### Calculated entropy at 298 K, minimum optical phonon frequency and Poisson's ratio of crystals with the half-Heusler structure that contain bismuth

Below are 8 crystals with the half-Heusler structure that contain bismuth with their entropy at 298 K, minimum optical phonon frequency and Poisson's ratio. All values were calculated with PET-OMAD-S using UPET.

```
crystal  entropy at 298 K (J/(K·mol of atoms))  min. optical phonon at Γ (cm⁻¹)  Poisson's ratio
CaAuBi                                      45                             93.6           0.2784
InNiBi                                      42                            119.7           0.3333
YPtBi                                       42                            112.6           0.2880
YPdBi                                       41                            128.6           0.2861
MgPdBi                                      40                            131.8           0.3528
YNiBi                                       38                            148.0           0.2465
ScNiBi                                      34                            175.2           0.2432
NbFeBi                                      33                            182.1           0.3342
```

Knowing the entropy at 298 K of a crystal in this table says little about its Poisson's ratio. The highest Poisson's ratio in the table belongs to MgPdBi (0.3528), the lowest to ScNiBi (0.2432). The 3 crystals that contain yttrium have a mean Poisson's ratio of 0.2735, the others one of 0.3084. The series YNiBi 0.2465, YPdBi 0.2861, YPtBi 0.2880 changes one element down a group, and each step gives a rise in Poisson's ratio.